The table below lists the refractive index and effective hole mass of 8 crystals that contain selenium, as calculated with r2SCAN in the unnamed code.

| crystal | structure | long-wavelength refractive index | hole mass (mₑ) |
|---|---|---|---|
| Zn3Be3TeSe5 | Cm | 2.50 | 0.347 |
| MgGa2Te2Se2 | C2 | 2.60 | 0.359 |
| Li2YSbTe3Se | Pm | 3.17 | 0.324 |
| MgSe | zinc blende | 2.06 | 0.571 |
| CaMgSe2 | C2/m | 2.10 | 0.447 |
| MgCd3Se2S2 | Cmm2 | 2.32 | 0.398 |
| Th4SeS3O4 | I4mm | 2.63 | 0.427 |
| Zn2AlAgSe3S | Cm | 2.47 | 0.454 |

Of the crystals in the table, MgSe has the largest effective hole mass, at 0.571 mₑ, and Li2YSbTe3Se has the smallest, at 0.324 mₑ. The data indicate that refractive index and effective hole mass tend to move in opposite directions. A higher refractive index is mostly accompanied by a smaller effective hole mass. This does not hold for Th4SeS3O4 and Zn3Be3TeSe5. The refractive index is 2.63 for Th4SeS3O4 and 2.50 for Zn3Be3TeSe5, whereas the effective hole mass is 0.427 mₑ for Th4SeS3O4 and 0.347 mₑ for Zn3Be3TeSe5, so that the effective hole mass of Th4SeS3O4 is larger. Despite closely similar values of refractive index (2.50 for Zn3Be3TeSe5, 2.47 for Zn2AlAgSe3S), the effective hole mass is 0.347 mₑ for Zn3Be3TeSe5 and 0.454 mₑ for Zn2AlAgSe3S. For the 3 crystals in the table that contain tellurium, the mean effective hole mass amounts to 0.343 mₑ. The remaining crystals average 0.459 mₑ.